The table lists the formation energy, refractive index and maximum zone-centre phonon frequency without LO shift of 8 crystals that contain yttrium, calculated with r2SCAN in the unnamed code.

<table>
<tr><th>crystal</th><th>formation energy (eV/atom)</th><th>long-wavelength refractive index</th><th>max. phonon at Γ, no LO shift (cm⁻¹)</th></tr>
<tr><td>CsYO2 (P6_3/mmc)</td><td>-2.678</td><td>1.9</td><td>519</td></tr>
<tr><td>YSc3AlN5 (R3m)</td><td>-1.888</td><td>3.0</td><td>688</td></tr>
<tr><td>YAl2GaN4 (Pm)</td><td>-1.244</td><td>2.3</td><td>754</td></tr>
<tr><td>Ba2YSbO6 (Fm-3m)</td><td>-2.957</td><td>2.0</td><td>760</td></tr>
<tr><td>YNbO4 (C2/c)</td><td>-3.470</td><td>2.1</td><td>811</td></tr>
<tr><td>YV2GaO8 (I-4)</td><td>-2.657</td><td>2.3</td><td>857</td></tr>
<tr><td>YV2AlO8 (I-4)</td><td>-2.864</td><td>2.2</td><td>861</td></tr>
<tr><td>Y2Si2O7 (C2/m)</td><td>-3.513</td><td>1.7</td><td>1082</td></tr>
</table>

In general, the refractive index is higher where the formation energy is higher. An exception is CsYO2: its formation energy is higher than that of YNbO4 (-2.678 eV/atom against -3.470 eV/atom), yet its refractive index is lower (1.9 against 2.1). The refractive index ranges from 1.7 for Y2Si2O7 to 3.0 for YSc3AlN5. Grouping the table by whether the crystals contain aluminium gives a mean refractive index of 2.5 for those 3 crystals and 2.0 for the others.